Fermi velocity and net spin moment per atom calculated for crystals that contain palladium

Using VASP with LDA, we computed the Fermi velocity and net spin moment per atom of 11 crystals that contain palladium, and the table reports the results. The crystal structures had been relaxed with PBE before these calculations. Unlike the other columns, the mean atomic mass is fixed by the formula and was not calculated. Calculations of this kind do not show whether all of these crystals can be made, and some of them exist only on paper.

| crystal | structure | mean Fermi velocity (×10⁵ m/s) | net moment per atom (μB) | mean atomic mass (u) |
|---|---|---|---|---|
| MnCoPdPt | Pmm2 | 2.43 | 1.51 | 104 |
| MnCoNiPd | Pmm2 | 2.23 | 1.52 | 70 |
| NiAgAuPd | Cm | 2.70 | 0.10 | 117 |
| Fe2CoPd | I4/mmm | 3.10 | 1.80 | 69 |
| MnCoNiPd | Pmmm | 2.22 | 1.39 | 70 |
| CoNi2Pd | F-43m | 1.88 | 0.83 | 71 |
| MnFeCoPd | P4mm | 1.81 | 1.96 | 69 |
| FeCoPd2 | P4/mmm | 2.95 | 1.36 | 82 |
| FeCoPd2 | Pmmm | 2.51 | 1.37 | 82 |
| Fe2CoPd | P4/mmm | 2.88 | 1.87 | 69 |
| MnNiPdPt | Pmmm | 2.73 | 1.13 | 104 |

As a rule, though not without exceptions, the crystals with the higher mean atomic masses show the smaller net spin moments per atom. An example that departs from the trend is MnCoPdPt. Its mean atomic mass of 104 u lies above the 71 u of CoNi2Pd, yet its net spin moment per atom is larger: 1.51 μB against 0.83 μB. Among these crystals, MnFeCoPd has the largest net spin moment per atom, 1.96 μB, and NiAgAuPd the smallest, 0.10 μB. Taking only the 5 crystals that contain nickel, the mean net spin moment per atom comes to 0.99 μB. Over all other entries it is 1.65 μB.